The maximum shift of a host atom and maximum gap near the Fermi level given here for 10 oxygen vacancies in crystals that contain oxygen were obtained by calculation, using r2SCAN as implemented in VASP.

| crystal | crystal structure | defect | max. shift of a host atom (Å) | max. gap near the Fermi level (eV) |
|---|---|---|---|---|
| NaNO2 | Imm2 | O vacancy, cell of 31 atoms | 0.57 | 1.6 |
| Ga2CdO4 | spinel | O vacancy, cell of 27 atoms | 0.56 | 1.1 |
| MgZn4CdO6 | P3m1 | O vacancy (site 3 of 6), cell of 35 atoms | 0.33 | 0.9 |
| ZnSb2O4 | P4_2/mbc | O vacancy (next to 1 Sb and 2 Zn), cell of 27 atoms | 0.30 | 1.3 |
| HfTi2VO8 | Pm | O vacancy (site 8 of 8), cell of 23 atoms | 0.25 | 2.4 |
| YTaSi2O8 | I-4m2 | O vacancy (site 1 of 2), cell of 35 atoms | 0.23 | 1.8 |
| Hf4Ti2SiGeO16 | P-4m2 | O vacancy (site 2 of 4), cell of 23 atoms | 0.15 | 3.0 |
| Al2O3 | R3m | O vacancy (site 1 of 3), cell of 34 atoms | 0.12 | 3.9 |
| GeO2 | P4_2/mnm | O vacancy, cell of 23 atoms | 0.11 | 1.8 |
| MgO | rock salt | O vacancy, cell of 31 atoms | 0.01 | 3.8 |

- The maximum gap near the Fermi level and the maximum shift of a host atom tend to run in opposite directions here: a larger maximum gap near the Fermi level usually comes with a smaller maximum shift of a host atom.
- Compare the O vacancy in NaNO2 with the O vacancy in MgZn4CdO6. Although the O vacancy in NaNO2 has the larger maximum gap near the Fermi level (1.6 eV, against 0.9 eV for the O vacancy in MgZn4CdO6), its maximum shift of a host atom of 0.57 Å is larger than the 0.33 Å of the O vacancy in MgZn4CdO6.
- Of all crystals in the table, the O vacancy in Al2O3 has the largest maximum gap near the Fermi level (3.9 eV) and the O vacancy in MgZn4CdO6 the smallest (0.9 eV).